## Numerical results for crystals of space group R3: elastic constant C33, minimum direct gap and elastic constant C11

This table contains 15 crystals of space group R3. For each, the elastic constant C33, minimum direct gap and elastic constant C11 were calculated with PBEsol in the unnamed plane-wave code.

```
crystal        C33 (GPa)  minimum direct gap (eV)  C11 (GPa)
MgZnSi2O6            322                      4.7      432.0
ScAl2InO6            253                      3.5      377.2
ScAlGa2O6            315                      4.1      370.6
Mg2TiSiO6            291                      3.5      370.2
MgZnGe2O6            271                      3.1      353.9
Lu4ScAl2GaO12        238                      3.7      324.0
MgZnSn2O6            219                      2.1      289.2
Y2GaInO6             212                      3.6      276.2
ZnCdSn2O6            149                      1.3      258.7
SrZnSn2O6            145                      1.9      247.4
NaZr2BiO6            162                      3.3      218.8
Li7SbO6              168                      3.9      158.7
Ga7As3P4             161                      1.2      151.4
Li7BiO6              151                      2.3      143.6
Cd6Se5S               84                      0.6       74.7
```

Across the table, the elastic constant C33 mostly increases with the elastic constant C11. Compared with Li7SbO6, ZnCdSn2O6 has a higher elastic constant C11 (258.7 GPa against 158.7 GPa) but an elastic constant C33 that is lower (149 GPa against 168 GPa). This pair runs against the tendency. In the table, the elastic constant C11 of MgZnSi2O6 (432.0 GPa) is the highest, and that of Cd6Se5S (74.7 GPa) the lowest.

The calculations say nothing about whether every crystal here can be made. Some have so far existed only on paper.